Table of formation energy and band gap for crystals of space group Cm that contain aluminium

For 13 crystals of space group Cm that contain aluminium, the table gives the formation energy and band gap as we calculate them with r2SCAN, using GPAW. We take the mean atomic mass from the formula, not from the calculations.

```
crystal      mean atomic mass (u)  formation energy (eV/atom)  band gap (eV)
TiTaNbAl9                      47                     −0.4340            0.0
TaNb2Al7Ni2                    56                     −0.3054            0.0
Al4Co2Ni                       41                     −0.4290            0.0
Al6AsN5                        26                     −1.1722            0.3
Al2GaBSb4                      78                     −0.0195            0.3
Al2In4Sb3P3                    81                     −0.2919            0.3
AlIn4SbAs4                     91                     −0.3927            0.4
AlIn6As5P2                     82                     −0.4238            0.6
Al3GaIn2Sb6                    93                     −0.2524            0.8
AlGa2InAs4                     73                     −0.4729            1.0
Al3GaInSb5                     87                     −0.2603            1.1
Al5InAs5P                      55                     −0.5981            1.6
AlBN2                          16                     −1.1193            2.8
```

As a tendency, the table pairs a higher mean atomic mass with a higher formation energy. The tendency does not hold for AlIn4SbAs4 and Al2GaBSb4. Although AlIn4SbAs4 has the higher mean atomic mass of the two, 91 u against 78 u, its formation energy of −0.3927 eV/atom is lower than the −0.0195 eV/atom of Al2GaBSb4. Al6AsN5 gives the lowest formation energy we find in this table, −1.1722 eV/atom, while Al2GaBSb4 gives the highest formation energy, −0.0195 eV/atom. Averaged over the 5 crystals that contain antimony, the formation energy is −0.2434 eV/atom, against −0.6193 eV/atom for the remaining crystals.